### Calculated band gaps for crystals that contain oxygen

We calculate the band gaps of 12 crystals that contain oxygen with evGW0@r2SCAN, using VASP, and collect the results below. We relax all structures with PBEsol before these calculations. The mean atomic mass does not come from the calculations. It follows directly from the formula.

```
crystal      structure  mean atomic mass (u)  band gap (eV)
Na2BH4ClO4      P4/nmm                  13.4            8.4
Na2ScH4ClO4     P4/nmm                  16.2            7.6
Na2GaH4ClO4     P4/nmm                  18.3            7.8
SiO2          P4_12_12                  20.0            9.2
Ca2MgO3           Immm                  25.4            6.6
Mg2GeO4         spinel                  26.5            6.4
GeO2          P4_12_12                  34.9            6.8
AsO2              C2/c                  35.6            4.1
NiO               R-3m                  37.3            4.1
Sr3ZrTi2O9       P-3m1                  39.6            4.3
SbO2              C2/c                  51.3            4.1
BaPtO3          P6_3mc                  76.1            4.2
```

- For the 3 crystals that contain sodium, the band gap averages 7.9 eV. The rest average 5.5 eV.
- The band gap and the mean atomic mass mostly move in opposite directions across the table.
- Compare SiO2 and Na2ScH4ClO4. The band gap of SiO2 is larger, 9.2 eV against 7.6 eV, yet its mean atomic mass of 20.0 u is higher than the 16.2 u of Na2ScH4ClO4.